Results on electron affinity, ionisation energy and minimum direct gap for films that contain lead

The table below lists the electron affinity, ionisation energy and minimum direct gap of 7 films that contain lead, as calculated with r2SCAN+rVV10 in VASP. The structures used here were relaxed beforehand with PBE.

<table>
<tr><th>crystal</th><th>crystal structure</th><th>film</th><th>electron affinity (eV)</th><th>ionisation energy (eV)</th><th>minimum direct gap (eV)</th></tr>
<tr><td>Si3Pb2C5(100)</td><td>C2</td><td>15.0 Å</td><td>3.1</td><td>4.17</td><td>1.126</td></tr>
<tr><td>PbTe(001)</td><td>rock salt</td><td>16.4 Å</td><td>3.7</td><td>4.82</td><td>1.146</td></tr>
<tr><td>SnPbSeS(11-20)</td><td>R3m</td><td>8.5 Å</td><td>3.5</td><td>4.73</td><td>1.364</td></tr>
<tr><td>Pb5TeS4(110)</td><td>C2/m</td><td>8.2 Å</td><td>3.4</td><td>4.83</td><td>1.387</td></tr>
<tr><td>SnPb4SeS4(100)</td><td>I4mm</td><td>8.5 Å</td><td>3.4</td><td>4.79</td><td>1.429</td></tr>
<tr><td>Pb2SeS(11-20)</td><td>R-3m</td><td>8.6 Å</td><td>3.4</td><td>4.92</td><td>1.582</td></tr>
<tr><td>LiPbIO(010)</td><td>C2/m</td><td>10.1 Å</td><td>3.0</td><td>5.96</td><td>2.979</td></tr>
</table>

The largest minimum direct gap in the table belongs to LiPbIO(010) (2.979 eV), the smallest to Si3Pb2C5(100) (1.126 eV). The table shows a tendency for minimum direct gap and ionisation energy to increase together, though not without exceptions. One departure from the trend concerns SnPbSeS(11-20) and PbTe(001). With a minimum direct gap of 1.364 eV, SnPbSeS(11-20) lies above PbTe(001) at 1.146 eV, but its ionisation energy, 4.73 eV, is lower than that of PbTe(001), 4.82 eV.